Given: the density of states near the Fermi level and formation energy of 12 crystals of space group P-3m1 that contain carbon, as calculated with PBE in CP2K. Only the mean atomic mass is taken from the formula. The calculations do not supply it.

<table>
<tr><th>crystal</th><th>mean atomic mass (u)</th><th>DOS within 0.2 eV of the Fermi level (states/eV per atom)</th><th>formation energy (eV/atom)</th></tr>
<tr><td>Ge2C</td><td>52</td><td>0.234</td><td>1.266</td></tr>
<tr><td>Si2C</td><td>23</td><td>0.145</td><td>1.038</td></tr>
<tr><td>Sn2C</td><td>83</td><td>0.533</td><td>1.033</td></tr>
<tr><td>TiTaCrC</td><td>73</td><td>1.042</td><td>-0.167</td></tr>
<tr><td>HfNbC2</td><td>74</td><td>0.327</td><td>-0.381</td></tr>
<tr><td>HfNbAlC</td><td>78</td><td>0.322</td><td>-0.665</td></tr>
<tr><td>TiTaAlC</td><td>67</td><td>0.275</td><td>-0.684</td></tr>
<tr><td>ZrTa2C3</td><td>82</td><td>0.296</td><td>-0.825</td></tr>
<tr><td>ZrTi2C3</td><td>37</td><td>0.152</td><td>-0.858</td></tr>
<tr><td>HfTi2C3</td><td>52</td><td>0.144</td><td>-0.928</td></tr>
<tr><td>Zr4Al2CN</td><td>56</td><td>0.380</td><td>-0.941</td></tr>
<tr><td>Hf2PC</td><td>100</td><td>0.500</td><td>-1.013</td></tr>
</table>

TiTaCrC has the highest density of states near the Fermi level in the table, 1.042 states/eV per atom. HfTi2C3 has the lowest density of states near the Fermi level, 0.144 states/eV per atom. As a tendency, the mean atomic mass is higher where the density of states near the Fermi level is higher.

TiTaCrC and ZrTa2C3 go against it. Although the density of states near the Fermi level of TiTaCrC (1.042 states/eV per atom) is higher than that of ZrTa2C3 (0.296 states/eV per atom), its mean atomic mass (73 u) is lower than the 82 u of ZrTa2C3. The density of states near the Fermi level grows at every step along Si2C 0.145 states/eV per atom, Ge2C 0.234 states/eV per atom, Sn2C 0.533 states/eV per atom, where one element moves down its group. The mean density of states near the Fermi level is 0.538 states/eV per atom among the 3 crystals that contain tantalum and 0.304 states/eV per atom among the rest.